## Table of maximum gap near the Fermi level and maximum atomic spin moment for point defects in crystals that contain silicon

The table lists the maximum gap near the Fermi level and maximum atomic spin moment of 11 point defects in crystals that contain silicon, calculated with PBEsol in VASP.

| crystal | crystal structure | defect | max. gap near the Fermi level (eV) | max. spin moment of an atom (μB) |
|---|---|---|---|---|
| Si3N4 | I-43d | 8.33% Al | 3.8 | 0.064 |
| Si3Ge3N8 | R3 | Bi-doped, cell of 28 atoms | 1.2 | 0.183 |
| Si7Ge5N16 | P1 | Sb-doped, cell of 28 atoms | 1.9 | 0.214 |
| MgSiO3 | C2/m | 16.7% Sb | 1.3 | 0.249 |
| SiGeN2O | P2_1 | B-doped, cell of 30 atoms | 3.5 | 0.250 |
| Ge2SiN4 | Pm | N vacancy (site 2 of 8), cell of 41 atoms | 1.1 | 0.264 |
| Si2GeSnO8 | P1 | B-doped, cell of 24 atoms | 2.7 | 0.342 |
| SnSiO4 | C222_1 | P-doped, cell of 24 atoms | 1.1 | 0.377 |
| TiSi2O6 | C222 | 4.17% N | 2.7 | 0.526 |
| Y2Si2O7 | P2_1/c | 12.5% Zr | 4.6 | 0.622 |
| SiGeO4 | Pmmm | 16.7% Fe | 0.5 | 1.564 |

No clear relation between the maximum atomic spin moment and the maximum gap near the Fermi level is found in this table.